### Values of outward shift of the neighbours, defect formation energy and maximum shift of a host atom for point defects in crystals that contain cadmium

Calculated outward shift of the neighbours, defect formation energy and maximum shift of a host atom are given here for 10 point defects in crystals that contain cadmium. The method is PBEsol, and the program is SIESTA.

```
crystal      crystal structure                                                                       defect  mean outward shift of neighbours (Å)  defect formation energy (eV)  max. shift of a host atom (Å)
ZnCdO2                     R3m                          O vacancy (next to 1 Cd and 3 Zn), cell of 27 atoms                                   0.0                           3.4                           0.46
CdSe               zinc blende                                                 Cd vacancy, cell of 31 atoms                                  -0.3                           2.2                           0.30
Zn3CdO4                   P3m1                                    O vacancy (site 4 of 4), cell of 31 atoms                                  -0.2                           4.3                           0.32
ZnCdHgS3                  P3m1  Hg-on-Zn antisite, +2% biaxial strain in the (0001) plane, cell of 24 atoms                                   0.1                           0.5                           0.15
Cd5HgS6                   P3m1                            Hg-on-Cd antisite (site 4 of 5), cell of 36 atoms                                   0.0                           0.5                           0.02
GaCd2AgSe4              Pmn2_1                                   Se vacancy (site 2 of 3), cell of 31 atoms                                  -0.6                           2.2                           1.17
Cd6Te2Se3S                P3m1                            Se-on-Cd antisite (site 1 of 6), cell of 36 atoms                                   0.0                           3.2                           0.16
Cd2HgSeS2                 P3m1                   Hg-on-Cd antisite (next to 3 S and 1 Se), cell of 24 atoms                                   0.0                           0.7                           0.04
Zn2Cd2SeS3                P3m1                                    S vacancy (site 2 of 3), cell of 31 atoms                                  -0.3                           2.8                           0.50
Ca2MgCdI2N2               Cmm2                                          Mg-on-Ca antisite, cell of 32 atoms                                  -0.1                           0.9                           0.14
```

Split the table by whether the crystals contain mercury. The 3 that do have a mean defect formation energy of 0.6 eV. The others have a mean of 2.7 eV. The maximum shift of a host atom and the defect formation energy tend to rise together in this table. Compare the Se vacancy in GaCd2AgSe4 with the O vacancy in Zn3CdO4. The maximum shift of a host atom of the Se vacancy in GaCd2AgSe4 is larger: 1.17 Å against 0.32 Å. The defect formation energy of the Se vacancy in GaCd2AgSe4 is lower: 2.2 eV against 4.3 eV. The energies are for neutral defects. Exchange of atoms is with the pure elements.